### Computed mean nearest-neighbour distance, elastic constant C11 and maximum zone-centre phonon frequency without LO shift for crystals that contain thorium

Calculations with SevenNet-l3i5 in SevenNet 0.13.0 give the mean nearest-neighbour distance, elastic constant C11 and maximum zone-centre phonon frequency without LO shift of 13 crystals that contain thorium, collected in the table.

| crystal | structure | mean nearest-neighbour distance (Å) | C11 (GPa) | max. phonon at Γ, no LO shift (cm⁻¹) |
|---|---|---|---|---|
| Th2Ag | I4/mcm | 3.1343 | 87 | 158.19 |
| ThBiSe | P4/nmm | 3.0390 | 97 | 141.40 |
| Th5Sn3 | P6_3/mcm | 3.2256 | 101 | 131.81 |
| Th2Al | I4/mcm | 3.1026 | 104 | 233.22 |
| Th5Sb3 | P6_3/mcm | 3.1811 | 122 | 138.18 |
| ThPdSn | half-Heusler | 2.9466 | 137 | 130.95 |
| ThPtSn | half-Heusler | 2.9542 | 141 | 137.69 |
| ThMn2Ge2 | I4/mmm | 2.5778 | 170 | 217.26 |
| ThTe | rock salt | 3.1600 | 180 | 144.34 |
| ThS | rock salt | 2.8598 | 223 | 233.99 |
| ThSe | rock salt | 2.9732 | 225 | 173.01 |
| ThNi2P2 | P4/nmm | 2.4593 | 247 | 337.81 |
| ThN | rock salt | 2.5876 | 285 | 246.66 |

At the extremes of elastic constant C11 lie ThN, with 285 GPa, and Th2Ag, with 87 GPa. A higher elastic constant C11 mostly goes with a smaller mean nearest-neighbour distance. The trend does not hold for Th5Sb3 and ThBiSe. Although the elastic constant C11 of Th5Sb3 is higher (122 GPa versus 97 GPa), its mean nearest-neighbour distance, 3.1811 Å, is larger than that of ThBiSe, 3.0390 Å. The elastic constant C11 shows no steady trend as one element descends its group: ThS 223 GPa, ThSe 225 GPa, ThTe 180 GPa.